Calculated elastic constant C44 and bulk modulus for a set of crystals that contain tin

Using SevenNet-0 within SevenNet 0.13.0, we calculated the elastic constant C44 and bulk modulus of 9 crystals that contain tin. The results are collected in the table.

| crystal | C44 (GPa) | bulk modulus (GPa) |
|---|---|---|
| SnSiO4 (I4_1/amd) | 83 | 193.8 |
| Co2CuSn (Heusler) | 62 | 176.7 |
| HfSnPb2O6 (P4/m) | 75 | 157.0 |
| SnO2 (I4_1/amd) | 29 | 135.2 |
| Si4Ge2SnC3 (R3m) | 38 | 116.8 |
| SrCaPd8Sn4 (I422) | 22 | 106.6 |
| Si9Sn (I-4) | 45 | 79.0 |
| GeSn (zinc blende) | 12 | 41.2 |
| Ge3Sn5 (P-43m) | 12 | 40.8 |

A higher elastic constant C44 is, for the most part, accompanied by a higher bulk modulus. A counterexample is given by Si9Sn and SnO2. With an elastic constant C44 of 45 GPa, Si9Sn exceeds SnO2 (29 GPa) in this respect, but its bulk modulus, 79.0 GPa, is lower than the 135.2 GPa found for SnO2. Separating the 3 crystals that contain germanium from the rest gives mean elastic constant C44 values of 21 GPa and 53 GPa, respectively.